Crystals of space group Amm2 that contain oxygen: band gaps

Below are the band gaps for 9 crystals of space group Amm2 that contain oxygen, calculated with rSCAN as implemented in VASP 6.6.1. The crystal structures were relaxed beforehand with r2SCAN. The mean atomic mass is included for reference and follows from the formula, not from any calculation.

| crystal | mean atomic mass (u) | band gap (eV) |
|---|---|---|
| Ba2ScNbO6 | 50.85 | 1.89 |
| Ba2SrTi3O9 | 43.32 | 2.40 |
| Ba2TaBiO6 | 76.06 | 0.99 |
| Zr3HfO8 | 48.35 | 4.65 |
| IrMoO5 | 52.60 | 0.00 |
| Sr3HfTaNbO9 | 57.28 | 0.00 |
| ZnCdSi4O10 | 28.13 | 3.29 |
| Ba2NbBiO6 | 67.25 | 0.61 |
| Ba2NbSbO6 | 58.53 | 0.00 |

Averaged over the 4 entries that contain niobium, the band gap is 0.62 eV, while the remaining crystals average 2.27 eV. There is a general tendency for the band gap to be smaller where the mean atomic mass is higher, with some exceptions. One pair that goes against the trend is Ba2TaBiO6 and IrMoO5. The mean atomic mass is 76.06 u for Ba2TaBiO6 and 52.60 u for IrMoO5, while the band gap is 0.99 eV and 0.00 eV, so the band gap of Ba2TaBiO6 is larger despite its higher mean atomic mass.